## Computed formation energy and band gap of crystals of space group R3

Calculations with WC, performed in SIESTA 5.4.2, yield the formation energy and band gap of the 9 crystals of space group R3 listed below. The column of mean atomic masses does not derive from the calculations. It follows from the composition given by the formula.

```
crystal    formation energy (eV/atom)  mean atomic mass (u)  band gap (eV)
Al3GaSe6                       -0.786                 62.45          0.602
GaInBi2O6                      -1.465                 69.85          2.902
AlFeBi2O6                      -1.826                 59.68          0.849
HfZn2GeO6                      -2.155                 47.79          3.016
HfZn2SnO6                      -2.159                 52.40          2.547
LiNb2HO6                       -2.326                 28.98          2.822
HfZn2SiO6                      -2.473                 43.33          3.505
La5ScO9                        -3.560                 58.90          3.758
Y2ScAlO6                       -3.591                 34.57          4.567
```

Crystals with a higher formation energy tend to have a smaller band gap. An exception is GaInBi2O6 compared with HfZn2SnO6. Although GaInBi2O6 has the higher formation energy, -1.465 eV/atom against -2.159 eV/atom, its band gap of 2.902 eV is larger than the 2.547 eV of HfZn2SnO6. Of all crystals listed, Al3GaSe6 has the highest formation energy (-0.786 eV/atom) and Y2ScAlO6 the lowest (-3.591 eV/atom). For HfZn2SiO6 -2.473 eV/atom, HfZn2GeO6 -2.155 eV/atom, HfZn2SnO6 -2.159 eV/atom, in which one element moves down its group, the formation energy shows no uniform trend. Not all of these crystals are necessarily accessible in practice. Calculations of this kind do not settle the question, and some of the crystals exist only on paper.